# Computed gap between filled and empty levels, change in volume per atom and distance to the site's neighbours for point defects in crystals that contain gallium

You'll find 11 point defects in crystals that contain gallium listed below together with their gap between filled and empty levels, change in volume per atom and distance to the site's neighbours, each calculated with HSE06 using the unnamed plane-wave code.

| crystal | crystal structure | defect | gap between filled and empty levels (eV) | change in volume (%) | mean distance to neighbours (Å) |
|---|---|---|---|---|---|
| Ga2S3 | P6_1 | Al-doped, cell of 30 atoms | 3.0 | -0.103 | 2.27 |
| GaCuSe2 | I-42d | Cr-doped, cell of 32 atoms | 0.7 | 1.233 | 2.55 |
| NbGaO4 | P2/c | V-doped, cell of 48 atoms | 4.1 | -0.922 | 1.91 |
| GaAgTe2 | I-42d | 6.25% As | 0.0 | -1.671 | 2.50 |
| AgGaS2 | I-42d | 10% In | 2.1 | 1.317 | 2.46 |
| GaInO3 | P6_3/mmc | 25% Al | 3.3 | -1.394 | 1.89 |
| Ga7SbAs3P3 | Imm2 | Fe-doped, cell of 28 atoms | 0.5 | 0.087 | 2.43 |
| GaCd2AgTe4 | I-42m | In-doped, cell of 32 atoms | 1.3 | 1.254 | 2.80 |
| GaInTe2 | I4/mcm | I-doped, cell of 32 atoms | 0.0 | 1.873 | 2.79 |
| GaAgSe2 | I-42d | P-doped, cell of 32 atoms | 0.6 | -0.980 | 2.40 |
| GaCdSbSe | R3m | 14.3% Ag | 0.0 | -0.673 | 2.68 |

In most cases a larger distance to the site's neighbours goes with a smaller gap between filled and empty levels, although there are exceptions. Take In-doped GaCd2AgTe4 and GaAgTe2 with 6.25% As, which do not fit: the distance to the site's neighbours of In-doped GaCd2AgTe4 is larger (2.80 Å, against 2.50 Å for GaAgTe2 with 6.25% As), whilst its gap between filled and empty levels is larger (1.3 eV, against 0.0 eV). The mean distance to the site's neighbours is 2.70 Å for the 3 crystals that contain tellurium and 2.32 Å for all the others.